## Elastic constant C11 and Young's modulus of crystals that contain aluminium from calculation

Here you find 13 crystals that contain aluminium with their elastic constant C11 and Young's modulus, each calculated with PET-OMat-S in UPET. These calculations do not tell us whether all of these crystals can be made. Some of them exist only on paper.

| crystal | C11 (GPa) | Young's modulus (GPa) |
|---|---|---|
| Ti2Al5Co (P4/mmm) | 210 | 178.09 |
| HfAl2 (cubic Laves) | 246 | 204.68 |
| AlNiCu2 (R-3m) | 205 | 139.86 |
| Al5Mo (R32) | 232 | 230.65 |
| Al2Ga3Sb2P3 (R3m) | 106 | 85.16 |
| Al5Ga2InN8 (P-42m) | 269 | 270.38 |
| CaAl2S4 (spinel) | 76 | 29.33 |
| Al4In (R-3m) | 88 | 37.85 |
| Al3NiCu (P3m1) | 221 | 192.60 |
| AlCo6Mo (P4/mmm) | 257 | 247.48 |
| Nb2Al3Pt (P6_3/mmc) | 285 | 243.80 |
| AlGa6Sb3As4 (R3m) | 99 | 80.17 |
| Mn3Al2Co6Sb (P-3m1) | 345 | 255.15 |

- Of all entries, Al5Ga2InN8 shows the highest Young's modulus (270.38 GPa) and CaAl2S4 the lowest (29.33 GPa).
- Sort the table by elastic constant C11, and the Young's modulus mostly increases along with it.
- Compare HfAl2 and Al5Mo: the elastic constant C11 is 246 GPa for HfAl2 and 232 GPa for Al5Mo, while the Young's modulus is 204.68 GPa and 230.65 GPa. So HfAl2 has the higher elastic constant C11 but a lower Young's modulus.
- Split the table into the 3 crystals that contain cobalt and the rest. The mean Young's modulus is 226.91 GPa in the first group and 151.45 GPa in the second.